# Calculated minimum direct gap and electron affinity, films with (10-10) faces

The following table holds minimum direct gap and electron affinity of 10 films with (10-10) faces, as computed with PBE in GPAW 26.7.0.

| crystal | crystal structure | film | minimum direct gap (eV) | electron affinity (eV) |
|---|---|---|---|---|
| CsTlI2(10-10) | P-3m1 | 9.0 Å | 3.05 | 2.52 |
| SiGe3(10-10) | P6_3mc | 3.5 Å, H-capped | 1.65 | 3.29 |
| SiSn(10-10) | wurtzite | 3.7 Å, H-capped | 1.47 | 3.47 |
| SiGe(10-10) | R-3m | 6.9 Å, H-capped | 1.46 | 3.42 |
| Zn3Te2S(10-10) | – | 11 Å, S at the surface | 1.25 | 4.23 |
| AlSb(10-10) | wurtzite | 7.6 Å | 1.17 | 3.82 |
| ZnHgSe2(10-10) | P6_3mc | 3.7 Å | 1.10 | 4.36 |
| ZnS(10-10) | P6_3mc | 7.8 Å | 0.93 | 4.19 |
| InAs(10-10) | wurtzite | 11.3 Å | 0.53 | 4.35 |
| InN(10-10) | wurtzite | 15.5 Å | 0.16 | 4.99 |

We see a general tendency for a larger electron affinity to go with a smaller minimum direct gap. Compare SiSn(10-10) with SiGe(10-10): the electron affinity of SiSn(10-10) is larger (3.47 eV against 3.42 eV), and still its minimum direct gap is larger, at 1.47 eV against 1.46 eV.